### Point defects in crystals that contain oxygen: change in volume per atom and distance to the site's neighbours

Below are change in volume per atom and distance to the site's neighbours for 11 point defects in crystals that contain oxygen. All values come from MACE-MPA-0 calculations run in MACE 0.3.16.

| crystal | crystal structure | defect | change in volume (%) | mean distance to neighbours (Å) |
|---|---|---|---|---|
| MgI2O6 | P2_1 | 4.17% F | 0.99 | 2.09 |
| TiZnO3 | R-3 | Ga-doped, cell of 40 atoms | -0.69 | 2.05 |
| Sr2TiO4 | I4/mmm | 2.78% Se | 2.31 | 2.55 |
| MgZn4O5 | Cm | Ga-doped, cell of 30 atoms | 0.20 | 1.90 |
| YGaO3 | P6_3cm | Al-doped, cell of 30 atoms | -0.96 | 1.92 |
| Zr2HfTiO8 | I-42m | S-doped, cell of 24 atoms | 7.44 | 2.47 |
| TiO2 | Pnma | In-doped, cell of 24 atoms | 3.62 | 2.15 |
| Ba2ZrPbO6 | P4/mmm | Al-doped, cell of 40 atoms | -2.58 | 2.01 |
| ZnO | wurtzite | N-doped, cell of 36 atoms | -0.07 | 1.93 |
| ZrO2 | Pca2_1 | 12.5% Ca | 3.82 | 2.40 |
| Na6MgO4 | P6_3mc | F-doped, cell of 44 atoms | 1.98 | 2.05 |

For most crystals, the larger the distance to the site's neighbours, the larger the change in volume per atom. Compare Al-doped Ba2ZrPbO6 and Ga-doped MgZn4O5. With 2.01 Å, the distance to the site's neighbours of Al-doped Ba2ZrPbO6 is larger than the 1.90 Å of Ga-doped MgZn4O5, yet its change in volume per atom, -2.58 %, is smaller than 0.20 %. Splitting the table by whether the crystals contain titanium gives a mean change in volume per atom of 3.17 % for those 4 and 0.48 % for the others. The change in volume per atom ranges from -2.58 % for Al-doped Ba2ZrPbO6 to 7.44 % for S-doped Zr2HfTiO8.